**Volume per atom, formation energy and density in a set of crystals of three elements**

The table below lists the volume per atom, formation energy and density of 13 crystals of three elements, as calculated with r2SCAN in the unnamed code. The mean atomic mass is not a result of the calculations but follows directly from the chemical formula.

| crystal | structure | mean atomic mass (u) | volume per atom (Å³) | formation energy (eV/atom) | density (g/cm³) |
|---|---|---|---|---|---|
| HfTiO4 | Cm | 48.39 | 13.3 | −3.4937 | 6.050 |
| Ru6MoSi6 | P6/mmm | 66.99 | 14.0 | −0.2414 | 7.928 |
| Cr6GeSn | P-6m2 | 62.91 | 13.1 | 0.4034 | 7.997 |
| TiSn3O8 | P3m1 | 44.33 | 27.5 | −1.8006 | 2.673 |
| ZnNi3O4 | Pm-3n | 38.18 | 9.2 | −1.0998 | 6.860 |
| InNiSn | half-Heusler | 97.41 | 19.6 | −0.1969 | 8.272 |
| VWO4 | Pmn2_1 | 49.80 | 11.5 | −2.2487 | 7.215 |
| Ta2AlRu | I4/mmm | 122.49 | 16.0 | −0.2138 | 12.677 |
| Al4CoPd4 | Cm | 65.84 | 13.9 | −0.6476 | 7.860 |
| Nb2SbC | P6_3/mmc | 79.90 | 16.0 | −0.5057 | 8.309 |
| ScTi3Al12 | P4mm | 32.02 | 16.0 | −0.4448 | 3.330 |
| AlAuS2 | P3m1 | 72.02 | 18.2 | −0.6933 | 6.577 |
| Zr5C2N3 | P-6m2 | 52.22 | 12.8 | −1.0659 | 6.765 |

- The formation energy ranges from −3.4937 eV/atom for HfTiO4 to 0.4034 eV/atom for Cr6GeSn.
- As a rule, those crystals whose formation energy is higher also have a density that is higher.
- An exception is ScTi3Al12 compared with VWO4. Its formation energy is higher: −0.4448 eV/atom versus −2.2487 eV/atom. Its density is lower: 3.330 g/cm³ versus 7.215 g/cm³.
- For the 4 crystals that contain oxygen, the formation energy averages −2.1607 eV/atom. The other crystals have a mean value of −0.4007 eV/atom.